### Volume per atom and density for a set of crystals of space group Cmmm

Calculations with UPET 0.3.1 at the PET-MAD-S 1.6+D3(BJ) level have now been completed for 6 crystals of space group Cmmm, and the table gives their volume per atom and density. The mean atomic mass is not a calculated result but follows from the formula.

```
crystal,mean atomic mass (u),volume per atom (Å³),density (g/cm³)
AuAsF4,58,16.08,5.99
ZrSnO4,46,12.42,6.10
Sc3InN4,38,11.51,5.51
Sc3GaN4,33,10.76,5.03
Si2GeSnO8,31,9.14,5.69
Sc3AlN4,27,10.44,4.33
```

At 16.08 Å³, the volume per atom of AuAsF4 is the largest in the set, while Si2GeSnO8 comes lowest with 9.14 Å³. Where the volume per atom is larger, the mean atomic mass is usually higher too. Against this trend, Sc3AlN4 has a larger volume per atom than Si2GeSnO8 (10.44 Å³ and 9.14 Å³), but its mean atomic mass of 27 u is lower than the 31 u of Si2GeSnO8. Along Sc3AlN4 10.44 Å³, Sc3GaN4 10.76 Å³, Sc3InN4 11.51 Å³, one element is replaced by the next one down its group, and the volume per atom goes up at each step.